Calculated values of the mean nearest-neighbour distance and density are presented for 13 crystals of space group R-3m. The calculations were carried out with VASP at the r2SCAN+rVV10 level. The column for mean atomic mass is taken from the formula and is not a result of the calculations.

```
crystal   mean nearest-neighbour distance (Å)  density (g/cm³)  mean atomic mass (u)
SnPbI4                                 3.2085              5.5                138.92
Bi3Se4                                 2.9068              7.7                134.69
Sn3Te4                                 2.9425              6.2                123.79
HgAsSe2                                2.7903              7.9                108.36
MgI2                                   2.9212              4.5                 92.70
HfS2                                   2.5368              5.5                 80.87
NaBiS2                                 2.8453              5.3                 74.02
ZrS2                                   2.5652              3.4                 51.78
NaInS2                                 2.6946              4.1                 50.48
NaAl2As2                               2.5577              3.4                 45.36
TiS2                                   2.4198              2.9                 37.33
ZrTi6N7                                2.1319              5.7                 34.03
LiHF2                                  1.3492              2.4                 11.49
```

A higher mean atomic mass is, for the most part, accompanied by a larger mean nearest-neighbour distance. HfS2 and NaInS2 run counter to this tendency. The mean atomic mass of HfS2 (80.87 u) exceeds that of NaInS2 (50.48 u), whereas the mean nearest-neighbour distance of HfS2 (2.5368 Å) is smaller than that of NaInS2 (2.6946 Å). The series TiS2 2.4198 Å, ZrS2 2.5652 Å, HfS2 2.5368 Å differs only in one element, taken from successive rows of the same group, yet shows no monotonic trend in the mean nearest-neighbour distance. Values of the mean nearest-neighbour distance range from 1.3492 Å for LiHF2 to 3.2085 Å for SnPbI4.